**Point defects in crystals that contain carbon: outward shift of the neighbours, maximum shift of a host atom and defect formation energy**

The table below gives the outward shift of the neighbours, maximum shift of a host atom and defect formation energy of 9 point defects in crystals that contain carbon. All values come from SevenNet-0 calculations carried out in SevenNet.

```
crystal  crystal structure                                             defect  mean outward shift of neighbours (Å)  max. shift of a host atom (Å)  defect formation energy (eV)
Ta3SiC4              P-43m                       Ta vacancy, cell of 31 atoms                                 0.288                            0.3                           4.6
Si5GeC4               Imm2  Ge-on-Si antisite (next to 3 C), cell of 30 atoms                                 0.069                            0.1                           0.9
NbC              NiAs type                       Nb vacancy, cell of 35 atoms                                 0.086                            0.1                           3.9
ZrTaC2                R-3m                Zr-on-Ta antisite, cell of 28 atoms                                 0.044                            0.0                          -0.3
SiGePbC                R3m                       Si vacancy, cell of 27 atoms                                -2.361                            2.4                          -0.1
TaGaC2                 R3m                Ga-on-Ta antisite, cell of 28 atoms                                 0.011                            0.1                           2.0
Si11C                   Cm        Si vacancy (site 2 of 11), cell of 35 atoms                                -0.128                            0.3                           1.5
TaNb2C3              P-3m1                Nb-on-Ta antisite, cell of 24 atoms                                 0.017                            0.0                           0.3
SiC                    R3m   Si-on-C antisite (site 2 of 5), cell of 40 atoms                                 0.310                            0.4                           4.8
```

For the outward shift of the neighbours, the Si-on-C antisite in SiC marks the upper end of the table at 0.310 Å, and the Si vacancy in SiGePbC marks the lower end at -2.361 Å. The defect formation energy and the outward shift of the neighbours largely move together: where the defect formation energy is higher, the outward shift of the neighbours is usually larger too. One exception concerns the Si vacancy in Si11C and the Zr-on-Ta antisite in ZrTaC2: the Si vacancy in Si11C has the higher defect formation energy, 1.5 eV compared with -0.3 eV, but its outward shift of the neighbours, -0.128 Å, is smaller than the 0.044 Å of the Zr-on-Ta antisite in ZrTaC2.

Throughout, the defects are neutral, and the pure elements serve as the reference for the atoms that are exchanged.